Formation energy and density of states near the Fermi level of crystals of space group P4/mmm

This table contains calculated values of the formation energy and density of states near the Fermi level for 9 crystals of space group P4/mmm. The calculations were made with LDA in VASP.

```
crystal   formation energy (eV/atom)  DOS within 0.2 eV of the Fermi level (states/eV per atom)
CuScO2                         -2.20                                                       0.28
NbAl5Rh4                       -0.94                                                       0.30
Pt4SiGe                        -0.57                                                       0.26
MgTaPt2                        -0.78                                                       0.37
CoNiGe2                        -0.13                                                       0.73
CoNiSi2                        -0.49                                                       0.51
CoNiSn2                         0.00                                                       0.64
TiVPb2O6                       -2.46                                                       0.29
TaAl6W                         -0.23                                                       0.46
```

CoNiGe2 has the highest density of states near the Fermi level of the table, 0.73 states/eV per atom, and Pt4SiGe the lowest, 0.26 states/eV per atom. The formation energy mostly increases along with the density of states near the Fermi level. An exception is NbAl5Rh4: its density of states near the Fermi level is higher than that of Pt4SiGe (0.30 states/eV per atom against 0.26 states/eV per atom), yet its formation energy is lower (-0.94 eV/atom against -0.57 eV/atom). The density of states near the Fermi level does not change monotonically in the series CoNiSi2 0.51 states/eV per atom, CoNiGe2 0.73 states/eV per atom, CoNiSn2 0.64 states/eV per atom, although only one element is replaced down its group.